I ran PBE calculations in CP2K 2026.2 for 13 crystals that contain hafnium, and the table gives their elastic constant C44, bulk modulus, density and shear modulus.

```
crystal       structure  C44 (GPa)  bulk modulus (GPa)  density (g/cm³)  shear modulus (GPa)
HfB2             P6/mmm      263.9               250.6           11.189               247.38
HfNbN2           P4/mmm      101.2               287.4           11.048               143.50
HfO2             rutile      109.9               216.6            9.300               106.40
Hf2SiC           P4/mmm       73.1               156.1           10.402                99.14
Lu2Hf2O7          Fd-3m       89.6               175.9            9.698                98.22
Ba2HfNbO6        P4/mmm       87.2               160.8            7.346                95.49
Hf2PC             P-3m1       65.5               181.2           11.034                85.35
Mg2HfGeO6            R3       68.9               146.9            5.957                79.25
HfNiPb     half-Heusler       71.4               121.6           12.114                73.85
Hf2NiRu         Heusler       63.9               170.3           12.893                50.10
HfC         zinc blende       60.6               158.6            9.960                31.47
CaHfS3              R32       31.9                68.7            4.409                26.85
Ba2HfTe4         I4/mmm       12.3                39.4            5.863                16.82
```

The shear modulus and the elastic constant C44 tend to move together in this set: crystals with a higher shear modulus usually have a higher elastic constant C44. Against this trend, Hf2PC has an elastic constant C44 of 65.5 GPa, which is lower than the 71.4 GPa of HfNiPb, although its shear modulus of 85.35 GPa is higher than the 73.85 GPa of HfNiPb.